# Calculated mean nearest-neighbour distance, formation energy, density and minimum direct gap, crystals of four elements

Runs in VASP with r2SCAN+rVV10 gave the mean nearest-neighbour distance, formation energy, density and minimum direct gap of the 8 crystals of four elements listed in the table.

| crystal | mean nearest-neighbour distance (Å) | formation energy (eV/atom) | density (g/cm³) | minimum direct gap (eV) |
|---|---|---|---|---|
| Al2GaAsP2 (P3m1) | 2.3760 | -0.6088 | 3.42 | 2.055 |
| ScPbAsBr2 (P-6m2) | 2.8664 | -0.8178 | 4.22 | 1.305 |
| AlGaIn2As4 (P-42m) | 2.5068 | -0.4198 | 5.14 | 0.774 |
| CdGe2SnO7 (C2) | 1.8144 | -1.8197 | 5.75 | 2.764 |
| Mo4TeSe3S4 (Pm) | 2.4584 | -0.8408 | 6.05 | 1.294 |
| AlBBiAs (P3m1) | 2.2605 | 0.1456 | 6.09 | 0.189 |
| BaLaAlO4 (I4mm) | 2.1256 | -3.4698 | 6.48 | 3.203 |
| GeBi3SbTe7 (P3m1) | 3.0450 | -0.2012 | 7.15 | 0.656 |

Crystals with a higher formation energy mostly had a smaller minimum direct gap. One case ran the other way: Al2GaAsP2, with the higher formation energy (-0.6088 eV/atom against -0.8408 eV/atom for Mo4TeSe3S4), had a minimum direct gap of 2.055 eV, larger than the 1.294 eV of Mo4TeSe3S4. The highest formation energy in the table was found for AlBBiAs, at 0.1456 eV/atom. The lowest formation energy was that of BaLaAlO4, at -3.4698 eV/atom. For the 4 crystals that contain arsenic, the mean formation energy came to -0.4252 eV/atom. For the remaining crystals it came to -1.5829 eV/atom.

Not all of these crystals have necessarily been made. Some exist only on paper, and the calculations did not decide the question.